Formation energy, longitudinal speed of sound and maximum zone-centre phonon frequency without LO shift of crystals that contain oxygen

This table covers 11 crystals that contain oxygen. For each, the formation energy, longitudinal speed of sound and maximum zone-centre phonon frequency without LO shift were computed with SevenNet-l3i5. SevenNet was used.

| crystal | structure | formation energy (eV/atom) | longitudinal speed of sound (km/s) | max. phonon at Γ, no LO shift (cm⁻¹) |
|---|---|---|---|---|
| Hf2SiGeO8 | Cmm2 | −2.7100 | 6.98 | 824 |
| Hf2TiNbO8 | Cmm2 | −3.0935 | 6.63 | 701 |
| BaCu3Ru4O12 | Im-3 | −1.0082 | 6.47 | 509 |
| Ba2ZrNbO6 | Fm-3m | −2.9806 | 6.38 | 708 |
| HfNbO4 | Pc | −2.9195 | 5.79 | 637 |
| Ca2In2O5 | C2/c | −2.0431 | 5.62 | 724 |
| BaZr2PbO6 | Pmm2 | −2.8244 | 5.55 | 671 |
| GeCO4 | I-4 | −1.2765 | 5.40 | 944 |
| HfZn2SiO6 | R3 | −2.3121 | 5.08 | 672 |
| Sc6In2O | Fm-3m | −0.9969 | 5.00 | 330 |
| Na2CuO2 | I4/mmm | −1.0609 | 4.75 | 738 |

Of all entries, the maximum zone-centre phonon frequency without LO shift of GeCO4 is highest (944 cm⁻¹). That of Sc6In2O is lowest (330 cm⁻¹). For these crystals, the formation energy cannot be told from the maximum zone-centre phonon frequency without LO shift. No clear relation is found. The maximum zone-centre phonon frequency without LO shift is almost equal for Ca2In2O5 (724 cm⁻¹) and Na2CuO2 (738 cm⁻¹). The formation energy, however, is −2.0431 eV/atom for Ca2In2O5 and −1.0609 eV/atom for Na2CuO2.

It cannot be concluded from calculations of this kind that every crystal listed can be made. Some of them exist only on paper.